# Crystals of space group R3m: calculated band gaps

I ran HSE06 calculations in the unnamed plane-wave code for 9 crystals of space group R3m, and the table gives the band gaps that came out of them. The geometries were fixed in advance by a relaxation with PBEsol, and these calculations used them as they were. I did not calculate the mean atomic mass. It comes directly from the chemical formula.

```
crystal	band gap (eV)	mean atomic mass (u)
Al2GaIn2P5	1.942	51
SiGe3PbC5	1.211	51
GaInCdO4	2.248	52
Al5B2Sb2As5	1.339	55
Ga4SbAsP2	0.419	67
ZrAs	0.000	83
Al2Ga3Sb5	1.117	87
Zn4HgTe2Se3	0.412	95
Zn2Hg2TeSe2S	0.000	106
```

- Crystals with a higher mean atomic mass mostly have a smaller band gap.
- GaInCdO4 and SiGe3PbC5 go against this: with 52 u against 51 u, GaInCdO4 has the higher mean atomic mass, while its band gap (2.248 eV) is larger than that of SiGe3PbC5 (1.211 eV).
- Of the crystals in the table, 4 contain gallium. Their mean band gap is 1.431 eV, while the others average 0.592 eV.
- I find almost the same mean atomic mass for SiGe3PbC5 and GaInCdO4, 51 u against 52 u, while the band gap differs clearly: 1.211 eV against 2.248 eV.